**Crystals of space group Im-3m: Debye temperature, volume per atom and shear modulus**

Calculated values (PET-OMat-S, UPET 0.3.1) of the Debye temperature, volume per atom and shear modulus are tabulated for 14 crystals of space group Im-3m.

| crystal | elastic Debye temperature (K) | volume per atom (Å³) | shear modulus (GPa) |
|---|---|---|---|
| Cs4Cd3PbBr12 | 143.46 | 37.349 | 9 |
| GaNi4Ge3 | 169.47 | 12.853 | 12 |
| InNi4Ge3 | 175.64 | 13.770 | 13 |
| AlNi4Ge3 | 224.25 | 12.656 | 19 |
| Mg7Pd3 | 260.62 | 20.317 | 18 |
| Ti4Pd7Ge6 | 287.08 | 15.998 | 39 |
| MnGa4Ir3 | 294.34 | 13.886 | 61 |
| Ta3Mo5 | 322.22 | 16.586 | 77 |
| Ga4Fe | 339.67 | 17.310 | 45 |
| Al4RhIr3 | 402.75 | 13.650 | 100 |
| AlGa3Co4 | 419.07 | 11.869 | 68 |
| Ti4Fe3Co | 484.57 | 12.964 | 78 |
| Al4Ni3Ru | 504.62 | 12.444 | 79 |
| Al3GaCo4 | 530.87 | 11.671 | 91 |

The shear modulus and the Debye temperature tend to increase together. Against the tendency, the Debye temperature of Al4RhIr3 is lower than that of Ti4Fe3Co (402.75 K against 484.57 K), although Al4RhIr3 has the higher shear modulus (100 GPa against 78 GPa). Shear modulus: maximum for Al4RhIr3 (100 GPa), minimum for Cs4Cd3PbBr12 (9 GPa). Split by whether they contain germanium, the crystals give mean shear moduli of 21 GPa (4 crystals) and 63 GPa (the rest).